# The density of states near the Fermi level, formation energy and volume per atom of crystals that contain platinum from calculation

We calculated the density of states near the Fermi level, formation energy and volume per atom of 8 crystals that contain platinum with PBE in VASP 6.6.1 and list the results below. The mean atomic mass is independent of the calculations, being determined by the formula.

| crystal | DOS within 0.2 eV of the Fermi level (states/eV per atom) | formation energy (eV/atom) | volume per atom (Å³) | mean atomic mass (u) |
|---|---|---|---|---|
| MnFe4Ni3Pt2 (P4mm) | 0.80 | -0.09 | 12.65 | 84 |
| Fe2Co3Pt3 (P-4m2) | 0.83 | -0.13 | 13.13 | 109 |
| InPt6Bi (P4/mmm) | 0.44 | -0.20 | 17.30 | 187 |
| NbPtTe2Se2 (P2/m) | 0.56 | -0.36 | 26.76 | 117 |
| NiPtSiGe (P4mm) | 0.29 | -0.36 | 14.19 | 89 |
| Al2Cd3Pt3 (Pmm2) | 0.31 | -0.36 | 18.36 | 122 |
| Pd3Pt3Si2 (Pmmm) | 0.33 | -0.39 | 14.68 | 120 |
| NiPtSi2 (Pmc2_1) | 0.25 | -0.59 | 13.76 | 77 |

No crystal in the table exceeds NbPtTe2Se2 in volume per atom, at 26.76 Å³, and none falls below MnFe4Ni3Pt2, at 12.65 Å³. Crystals with a larger volume per atom tend to have a higher mean atomic mass as well.

The trend does not hold for NbPtTe2Se2 relative to InPt6Bi. The volume per atom is larger for NbPtTe2Se2 (26.76 Å³) than for InPt6Bi (17.30 Å³), while the mean atomic mass is lower for NbPtTe2Se2 (117 u) than for InPt6Bi (187 u). Splitting the table into the 3 crystals that contain nickel and the rest gives a mean volume per atom of 13.53 Å³ for the first group and 18.05 Å³ for the second.